## Table of product of resistivity and mean free path and basal-plane Drude plasma energy for crystals that contain tin

Calculations with PBEsol in the unnamed code gave product of resistivity and mean free path and basal-plane Drude plasma energy for 9 crystals that contain tin. The table collects the results.

```
crystal           resistivity × mean free path (×10⁻¹⁶ Ω m²)  basal-plane Drude plasma energy (eV)
Cu2Sn (P4/nmm)                                           8.3                                  8.38
AgAu2Sn (P-6m2)                                          9.5                                  7.31
AuSn2 (R-3m)                                            10.2                                  7.68
CoNiSn2 (P4/mmm)                                        11.0                                  4.90
GaAuPd2Sn (P3m1)                                        11.5                                  6.66
In2Ni3Sn (P-6m2)                                        12.8                                  3.07
MgAuSn (P6_3mc)                                         13.5                                  6.28
CoSn2 (I4/mcm)                                          13.9                                  4.89
SrSn2Sb2 (P-3m1)                                        23.5                                  3.68
```

The basal-plane Drude plasma energy and the product of resistivity and mean free path tend to move in opposite directions in this table. Compare CoSn2 with In2Ni3Sn. The basal-plane Drude plasma energy of CoSn2 is higher: 4.89 eV against 3.07 eV. The product of resistivity and mean free path of CoSn2 is larger: 13.9 ×10⁻¹⁶ Ω m² against 12.8 ×10⁻¹⁶ Ω m².